# Crystals that contain hafnium: densities

We calculate the densities of 10 crystals that contain hafnium. We use PBEsol and run the calculations in VASP 6.6.1. The table below shows the results. The formula fixes the mean atomic mass. The calculations do not produce it.

\begin{tabular}{lrrr}
\hline
crystal & structure & density (g/cm³) & mean atomic mass (u) \\
\hline
HfWO4 & P4/mmm & 11.62 & 71.1 \\
ScHfN2 & P4/mmm & 9.33 & 62.9 \\
Zr2HfTiS2O6 & C2 & 4.83 & 47.4 \\
HfNbW2N4 & P3m1 & 13.83 & 86.9 \\
Hf3Ti2O10 & I4/mmm & 8.75 & 52.7 \\
ZrHfTi2Si4 & Pmmm & 6.31 & 59.7 \\
HfTiGe2O8 & C2/m & 6.64 & 41.6 \\
HfC & P3m1 & 10.29 & 95.3 \\
Sr3HfTaNbO9 & Amm2 & 7.18 & 57.3 \\
ZrHfSn2O8 & C222 & 6.28 & 52.9 \\
\hline
\end{tabular}

The table shows a trend. The density is usually higher in crystals whose mean atomic mass is higher. Hf3Ti2O10 has a mean atomic mass of 52.7 u and a density of 8.75 g/cm³. ZrHfTi2Si4 has a higher mean atomic mass, 59.7 u. Its density, 6.31 g/cm³, is nonetheless lower. This pair goes against the trend.

Why is ZrHfTi2Si4 less dense than Hf3Ti2O10 when its atoms are heavier? The volume per atom of ZrHfTi2Si4 is 15.7 Å³, while that of Hf3Ti2O10 is 10.0 Å³. Since density is mass divided by volume per atom, this larger volume outweighs the larger mass. The mean density is 5.81 g/cm³ for the 3 crystals that contain zirconium and 9.66 g/cm³ for all others. The density of HfNbW2N4 is 13.83 g/cm³. This is the highest value here. The lowest value belongs to Zr2HfTiS2O6, at 4.83 g/cm³.